# Carbon-doped crystals: change in volume per atom, substitution energy and distance to the site's neighbours

We calculated the change in volume per atom, substitution energy and distance to the site's neighbours of 12 carbon-doped crystals with SevenNet-l3i5+D3(BJ), using SevenNet, and list them in the table.

```
crystal   crystal structure                     defect  change in volume (%)  substitution energy (eV)  mean distance to neighbours (Å)
Ga5InN6                  R3  C-doped, cell of 24 atoms                  0.70                     2.579                             1.99
Ge3N4                  P31c  C-doped, cell of 28 atoms                  0.50                     2.596                             1.87
GaN             zinc blende  C-doped, cell of 32 atoms                  0.23                     2.832                             1.93
Si3Ge3N8                 R3  C-doped, cell of 28 atoms                  1.26                     2.880                             1.83
ZnGeN2                 P3m1  C-doped, cell of 36 atoms                  0.49                     3.386                             1.95
Y2Sc3N5                C2/m  C-doped, cell of 30 atoms                  0.65                     3.418                             2.36
YSc4GaN6               P2/m  C-doped, cell of 24 atoms                  0.81                     3.464                             2.26
Sc3Al2N5               R-3m  C-doped, cell of 40 atoms                  0.65                     3.468                             2.14
BaSi6N8                Imm2  C-doped, cell of 30 atoms                  0.60                     3.921                             1.75
Si3N4                  P31c  C-doped, cell of 28 atoms                  0.86                     3.944                             1.80
InSe               P6_3/mmc  C-doped, cell of 32 atoms                 -2.63                     4.416                             2.09
SrTiO3     cubic perovskite  C-doped, cell of 40 atoms                  0.64                     7.772                             1.95
```

Knowing the substitution energy of one of these crystals tells us little about its change in volume per atom. The largest change in volume per atom belongs to C-doped Si3Ge3N8 (1.26 %) and the smallest to C-doped InSe (-2.63 %). Each defect is neutral, and its energy assumes that atoms are exchanged with the pure elements.